## Calculated minimum direct gap and electron affinity of films with (001) faces

For 17 films with (001) faces, the minimum direct gap and electron affinity were calculated with TPSS in VASP 6.6.1. The values are given below. Prior to these calculations, all structures had been relaxed with PBEsol.

\begin{tabular}{lrrrr}
\hline
crystal & crystal structure & film & minimum direct gap (eV) & electron affinity (eV) \\
\hline
GaInO3(001) & C2/m & 11.8 Å & 0.78 & 5.8 \\
Ti2SO3(001) & – & 9 Å, S at the surface & 2.28 & 5.2 \\
Ti2SeO3(001) & – & 9 Å, Se at the surface & 1.97 & 5.0 \\
TiGeO4(001) & P2\_1/c & 9.8 Å & 2.17 & 4.6 \\
HfTiTeO3(001) & – & 7 Å, Te at the surface & 0.86 & 4.6 \\
HfTiO4(001) & – & 7 Å, O at the surface & 3.53 & 4.0 \\
Si(001) & C2/m & 14.1 Å, H-capped & 1.04 & 4.0 \\
TiO2(001) & – & 9 Å, O at the surface & 2.92 & 3.9 \\
TaInO4(001) & P2/c & 10.3 Å & 2.96 & 3.8 \\
BiS2(001) & C2/m & 22.0 Å & 1.40 & 3.7 \\
PbTe(001) & rock salt & 9.7 Å & 0.89 & 3.6 \\
PbS(001) & rock salt & 11.8 Å & 1.28 & 3.1 \\
LuN(001) & rock salt & 7.0 Å & 0.33 & 2.8 \\
BaSnPbO4(001) & – & 13 Å, Pb at the surface & 2.92 & 2.7 \\
BaSe(001) & rock salt & 9.9 Å & 1.96 & 2.2 \\
Sr2TiO4(001) & I4/mmm & 6.3 Å & 2.17 & 1.9 \\
Ba2SnO4(001) & – & 13 Å, Ba at the surface & 2.70 & 1.1 \\
\hline
\end{tabular}

No clear relation between the electron affinity and the minimum direct gap is seen in this table. The 3 crystals that contain barium have a mean electron affinity of 2.0 eV, the others one of 4.0 eV. Of all entries, the electron affinity is largest for GaInO3(001), at 5.8 eV, and smallest for Ba2SnO4(001), at 1.1 eV.